We calculate the change in volume per atom, distance to the site's neighbours and density of states near the Fermi level of 19 point defects in crystals that contain platinum with r2SCAN, using the unnamed plane-wave code, and collect the results in the table below.

| crystal | crystal structure | defect | change in volume (%) | mean distance to neighbours (Å) | DOS within 0.4 eV of the Fermi level (states/eV per atom) |
|---|---|---|---|---|---|
| AuPt | WC type | Hg-doped, cell of 36 atoms | 0.3 | 2.863 | 0.49 |
| AuPt7 | Fm-3m | 3.57% Pd | -0.1 | 2.797 | 1.22 |
| TiPt3 | P6_3/mmc | 8.33% Au | 0.9 | 2.794 | 0.55 |
| Pt3W | I4/mmm | 11.1% Re | -0.2 | 2.781 | 0.64 |
| Pt | fcc | Pd-doped, cell of 27 atoms | -0.1 | 2.779 | 1.45 |
| La8Pt5Ir | I-4 | 12.5% Hf | -3.1 | 2.777 | 0.76 |
| FeNiPt2 | P4/mmm | Au-doped, cell of 32 atoms | 1.7 | 2.754 | 0.65 |
| Pt2WMo | Pmm2 | Cr-doped, cell of 32 atoms | -0.7 | 2.751 | 0.60 |
| Ba2SrPt3Sb3 | R32 | Bi-doped, cell of 36 atoms | 0.5 | 2.741 | 0.52 |
| NiPtSi2 | Pm | 16.7% Ge | 1.9 | 2.726 | 0.28 |
| Pt2Si | I4/mmm | 3.12% Zn | 0.1 | 2.701 | 0.28 |
| Pt3IrSi4 | Pm | 16.7% Ga | 1.3 | 2.699 | 0.23 |
| Pt2Si3 | P6_3/mmc | As-doped, cell of 40 atoms | 0.7 | 2.688 | 0.28 |
| Ni3PtSi4 | Pm | Ag-doped, cell of 32 atoms | 2.5 | 2.597 | 0.29 |
| Pt3Te4 | R-3m | Se-doped, cell of 28 atoms | -0.8 | 2.589 | 0.32 |
| YPt2Ge2 | Cmme | Zn-doped, cell of 30 atoms | -0.2 | 2.553 | 0.42 |
| CoNiPt2Si4 | Pm | Fe-doped, cell of 32 atoms | -0.2 | 2.512 | 0.24 |
| SrGa2NiPt | P4/nmm | Cu-doped, cell of 30 atoms | 0.5 | 2.457 | 0.49 |
| NaPt3B | P6/mmm | 25% Se | 6.5 | 2.357 | 0.32 |

The density of states near the Fermi level ranges from 0.23 states/eV per atom for Pt3IrSi4 with 16.7% Ga up to 1.45 states/eV per atom for Pd-doped Pt. You can see a tendency for the density of states near the Fermi level to be higher where the distance to the site's neighbours is larger. The tendency breaks for NiPtSi2 with 16.7% Ge and Cu-doped SrGa2NiPt. With 2.726 Å against 2.457 Å, the distance to the site's neighbours of NiPtSi2 with 16.7% Ge is larger, yet its density of states near the Fermi level (0.28 states/eV per atom) is lower than that of Cu-doped SrGa2NiPt (0.49 states/eV per atom). If you average the density of states near the Fermi level over the 6 crystals that contain silicon, you get 0.27 states/eV per atom. For the remaining crystals you get 0.65 states/eV per atom. With distances to the site's neighbours of 2.779 Å and 2.777 Å, Pd-doped Pt and La8Pt5Ir with 12.5% Hf are close in distance to the site's neighbours, yet their densities of states near the Fermi level (1.45 states/eV per atom against 0.76 states/eV per atom) are clearly apart.